## Values of bulk modulus and Debye temperature for crystals of space group Pm-3m

This table gives calculated bulk modulus and Debye temperature for 15 crystals of space group Pm-3m. The calculations used PET-OMAD-S and were run in UPET.

| crystal | bulk modulus (GPa) | elastic Debye temperature (K) |
|---|---|---|
| K3AgBr4 | 17 | 161.1 |
| NiPt3Si8 | 151 | 245.1 |
| Ta3InC | 202 | 270.4 |
| CaMg3O4 | 142 | 832.8 |
| SnPb3Se4 | 48 | 182.9 |
| Pb4TeS3 | 50 | 191.2 |
| Zr3NbC4 | 227 | 665.6 |
| Ca3CdO4 | 115 | 540.2 |
| Sb | 62 | 226.5 |
| ScTi3N4 | 244 | 904.7 |
| Sn4SbAs3 | 65 | 229.2 |
| Li3AgCl4 | 41 | 289.0 |
| YRh3C | 205 | 396.8 |
| ZrTi3C4 | 228 | 764.7 |
| Na8SO3 | 41 | 425.3 |

Of the crystals listed, ScTi3N4 has the highest Debye temperature, at 904.7 K, and K3AgBr4 has the lowest, at 161.1 K. In most cases, a crystal with a higher bulk modulus than another also has the higher Debye temperature of the two. Compared with Na8SO3, Sn4SbAs3 has a higher bulk modulus (65 GPa versus 41 GPa) but a lower Debye temperature (229.2 K versus 425.3 K), contrary to the general pattern.